We calculate the effective electron mass and effective hole mass of 8 crystals of three elements. We use PBE and run the calculations in VASP 6.6.1. The table below shows the results. No calculation gives the mean atomic mass. We take it from the formula.

| crystal | electron mass (mₑ) | hole mass (mₑ) | mean atomic mass (u) |
|---|---|---|---|
| MnCdS2 (Pmn2_1) | 0.1 | 0.3 | 57.87 |
| Pb3SeS2 (Cmcm) | 0.2 | 0.1 | 127.45 |
| Ga2TeSe (P4/mbm) | 0.3 | 0.4 | 86.50 |
| Sc2GaN3 (C2/m) | 0.4 | 0.5 | 33.61 |
| YGaO3 (C2/m) | 0.4 | 2.6 | 41.33 |
| Na3AuBr4 (I4/mmm) | 0.4 | 0.6 | 73.19 |
| GaBiO3 (R32) | 0.5 | 1.2 | 65.34 |
| ZnPb2S3 (P3m1) | 0.6 | 0.7 | 95.99 |

- As a rule, a larger effective hole mass comes with a larger effective electron mass. The rule is a tendency, not a law.
- An exception is YGaO3 against ZnPb2S3: YGaO3 has the larger effective hole mass of the two (2.6 mₑ against 0.7 mₑ), yet its effective electron mass of 0.4 mₑ is smaller than that of ZnPb2S3 (0.6 mₑ).
- ZnPb2S3 has the largest effective electron mass in the table, at 0.6 mₑ. MnCdS2 has the smallest, at 0.1 mₑ.